**Elemental crystals, calculated longitudinal speed of sound, volume per atom and bulk modulus**

This table holds calculated longitudinal speed of sound, volume per atom and bulk modulus of 10 elemental crystals. Method: PET-OMAD-S, program: UPET 0.3.1.

| crystal | structure | longitudinal speed of sound (km/s) | volume per atom (Å³) | bulk modulus (GPa) |
|---|---|---|---|---|
| Ir | R-3m | 5.34 | 14.0 | 370.1 |
| Pd | fcc | 4.53 | 14.5 | 205.9 |
| Pd | P6_3/mmc | 4.46 | 14.6 | 198.4 |
| W | bcc | 4.83 | 15.7 | 294.7 |
| In | Cmce | 2.91 | 28.1 | 39.4 |
| Tl | bcc | 1.87 | 28.5 | 34.0 |
| Pb | hcp | 2.08 | 30.0 | 39.6 |
| Te | P4/mmm | 2.92 | 31.1 | 49.8 |
| La | fcc | 2.09 | 33.8 | 27.8 |
| Sr | fcc | 2.68 | 52.0 | 11.6 |

Longitudinal speed of sound ranges from 1.87 km/s for Tl to 5.34 km/s for Ir. The longitudinal speed of sound and the bulk modulus tend to rise together: a higher longitudinal speed of sound mostly comes with a higher bulk modulus. Sr does not fit this trend. Its longitudinal speed of sound is higher than that of Tl (2.68 km/s against 1.87 km/s), yet its bulk modulus is lower (11.6 GPa against 34.0 GPa).